# Crystals that contain oxygen: calculated minimum direct gaps

For this exercise we take 8 crystals that contain oxygen and tabulate their minimum direct gaps, values that were calculated with SCAN using VASP 6.6.1. Before these calculations, the structures were relaxed with PBEsol, a different method. The mean atomic mass is fixed by the formula, so it is not among the calculated results. Calculations of this kind do not show whether all of these crystals can actually be made, and some of them exist only on paper.

<table>
<tr><th>crystal</th><th>mean atomic mass (u)</th><th>minimum direct gap (eV)</th></tr>
<tr><td>TiO2 (P3_121)</td><td>26.6</td><td>3.940</td></tr>
<tr><td>K3NbO8 (I-42m)</td><td>28.2</td><td>3.457</td></tr>
<tr><td>TiAl2PbO6 (P4/mmm)</td><td>40.5</td><td>1.107</td></tr>
<tr><td>WSnO5 (Pmn2_1)</td><td>54.6</td><td>1.360</td></tr>
<tr><td>ZrTiPb2O6 (R3m)</td><td>64.9</td><td>3.131</td></tr>
<tr><td>LuTaO4 (Pc)</td><td>70.0</td><td>4.002</td></tr>
<tr><td>CaHf2PbO6 (Pmm2)</td><td>70.0</td><td>3.630</td></tr>
<tr><td>Cs2PbO3 (Cmcm)</td><td>86.8</td><td>1.965</td></tr>
</table>

The mean atomic mass does not follow the minimum direct gap in any obvious way here. The crystals TiO2 and LuTaO4 have nearly the same minimum direct gap, 3.940 eV and 4.002 eV, yet their mean atomic mass differs clearly: 26.6 u against 70.0 u. Of all the crystals in the table, LuTaO4 has the largest minimum direct gap, 4.002 eV, and TiAl2PbO6 the smallest, 1.107 eV.